We calculated the mean nearest-neighbour distance and maximum atomic spin moment of 12 films that contain chromium with r2SCAN. The runs were done in the unnamed code. The table below collects the results.

| crystal | crystal structure | film | mean nearest-neighbour distance (Å) | max. spin moment of an atom (μB) |
|---|---|---|---|---|
| NaCrS2(11-20) | R-3m | 5.3 Å | 2.412 | 2.85 |
| NaCrSe2(11-20) | R-3m | 3.7 Å | 2.530 | 2.94 |
| CrAg2O2(10-10) | P-3m1 | 7.6 Å | 2.042 | 2.55 |
| TaCrO4(110) | I4_1md | 4.6 Å | 1.867 | 2.34 |
| Y4CrNi3(001) | – | 11 Å, Cr at the surface | 2.692 | 3.79 |
| Sr2CrO4(001) | I4/mmm | 12.5 Å | 2.100 | 1.65 |
| CsCrS2(11-20) | R-3m | 5.5 Å | 2.590 | 2.94 |
| Ti2CrN3(001) | Immm | 8.8 Å | 2.035 | 2.18 |
| CrIn2TeO8(010) | Cmmm | 6.9 Å | 1.955 | 1.80 |
| NaCr2Ag3O4(10-10) | – | 10 Å, Na at the surface | 2.035 | 2.53 |
| Cr2CuAg3O4(10-10) | – | 10 Å, Cu at the surface | 2.013 | 2.51 |
| Cr2Ag3AuO4(10-10) | – | 10 Å, Au at the surface | 2.039 | 2.51 |

Crystals with a larger mean nearest-neighbour distance tend to have a larger maximum atomic spin moment. The trend is not strict. Sr2CrO4(001) and Cr2CuAg3O4(10-10) form an exception. Sr2CrO4(001) leads in mean nearest-neighbour distance, with 2.100 Å against 2.013 Å. Its maximum atomic spin moment is smaller nonetheless, with 1.65 μB against 2.51 μB. Among these crystals, the mean nearest-neighbour distance is largest for Y4CrNi3(001) (2.692 Å). It is smallest for TaCrO4(110) (1.867 Å).